Comparing minimum optical phonon frequency and shear modulus across crystals of space group Pm-3m

I calculated the minimum optical phonon frequency and shear modulus of 9 crystals of space group Pm-3m with PET-OMat-S. The program used was UPET. The results are collected in the table.

| crystal | min. optical phonon at Γ (cm⁻¹) | shear modulus (GPa) |
|---|---|---|
| RhRu3N | -166 | 146 |
| ZnSn3S4 | -107 | 26 |
| Ti3CoSi8 | -74 | 36 |
| La3InSi | 19 | 24 |
| Cd3PbSe4 | 32 | 27 |
| Sr3PCl3 | 61 | 22 |
| HgRu3C | 69 | 111 |
| MnCd3O4 | 88 | 46 |
| LuSc3N | 139 | 24 |

The minimum optical phonon frequency ranges from -166 cm⁻¹ for RhRu3N to 139 cm⁻¹ for LuSc3N. Knowing the shear modulus of a crystal in this table does not help much to guess its minimum optical phonon frequency. In the table, a negative frequency stands for an imaginary frequency. An imaginary frequency means that the structure is not stable in this form.